GPAW 26.7.0 was used with r2SCAN to calculate the density and mean nearest-neighbour distance of 9 crystals of space group F-43m. The table gives the results. Unlike the other columns, the mean atomic mass is fixed by the formula. It was not calculated.

```
crystal	mean atomic mass (u)	density (g/cm³)	mean nearest-neighbour distance (Å)
Li2AgBi	82.68	6.98	2.94
Li2AuSb	83.15	7.79	2.84
Li2InPd	58.78	6.05	2.76
Li2InPt	80.95	8.44	2.74
ZrHfV4	78.91	7.98	2.74
Li2CuSn	49.03	5.27	2.72
Li2InNi	46.85	5.31	2.67
BaSrMgTeO6	47.28	6.06	2.12
NaLaCo4O8	37.54	5.71	1.98
```

For Li2InPt, the density is 8.44 g/cm³. No other crystal here reaches that. At the other end stands Li2CuSn, with 5.27 g/cm³. The density tends to follow the mean atomic mass. It is mostly higher where the mean atomic mass is higher. Li2AgBi and ZrHfV4 break the tendency. With 82.68 u, the mean atomic mass of Li2AgBi is higher than the 78.91 u of ZrHfV4. Its density, 6.98 g/cm³, is lower than the 7.98 g/cm³ of ZrHfV4. The atoms of Li2AgBi are heavier than those of ZrHfV4. Li2AgBi is still less dense. The reason is space. Its volume per atom is 19.7 Å³, while that of ZrHfV4 is 16.4 Å³. Density is mass per atom over volume per atom, so the larger volume wins. In the series Li2InNi 5.31 g/cm³, Li2InPd 6.05 g/cm³, Li2InPt 8.44 g/cm³, one element changes, going down a group. The density rises at each step.